The table below lists the surface energy, ionisation energy and minimum direct gap of 13 films that contain strontium, all calculated with HSE06 in VASP.

```
crystal          crystal structure    film  surface energy (J/m²)  ionisation energy (eV)  minimum direct gap (eV)
SrTa2O6(10-11)               P-31m  10.4 Å                   0.71                     8.2                    6.039
SrAlGaS4(100)               P4/nbm  11.0 Å                   0.24                     7.1                    4.019
SrGeTeO6(11-20)               P312   7.6 Å                   1.22                     7.9                    3.483
Sr5TeSe4(001)                 I4/m  12.6 Å                   0.33                     5.1                    3.026
SrSnO3(001)                   Pnma  11.4 Å                   1.28                     7.0                    2.933
Ba2SrS3(100)                  Immm  11.0 Å                   0.76                     4.3                    2.717
SrB2C2(100)                 I4/mcm  10.8 Å                   1.96                     4.8                    2.176
SrS3(100)                     Aea2  10.1 Å                   0.28                     5.1                    2.135
SrMg2As2(11-20)              P-3m1  17.6 Å                   0.82                     4.6                    1.962
Sr2ZnAsP(110)               Cmc2_1   8.2 Å                   0.85                     3.3                    1.649
SrZnAsF(100)                P4/nmm   8.1 Å                   0.70                     4.0                    1.639
Sr2MgSb2(100)               Cmc2_1   7.1 Å                   0.79                     4.0                    0.744
Sr3SiO(100)                   Pnma  14.1 Å                   0.60                     1.9                    0.415
```

On the whole, a larger minimum direct gap goes along with a higher ionisation energy in this set. One pair that goes against the trend is Ba2SrS3(100) and SrS3(100). The minimum direct gap is 2.717 eV for Ba2SrS3(100) and 2.135 eV for SrS3(100), while the ionisation energy is 4.3 eV and 5.1 eV, so the ionisation energy of Ba2SrS3(100) is lower despite its larger minimum direct gap. Of all the entries, SrTa2O6(10-11) shows the highest ionisation energy (8.2 eV) and Sr3SiO(100) the lowest (1.9 eV).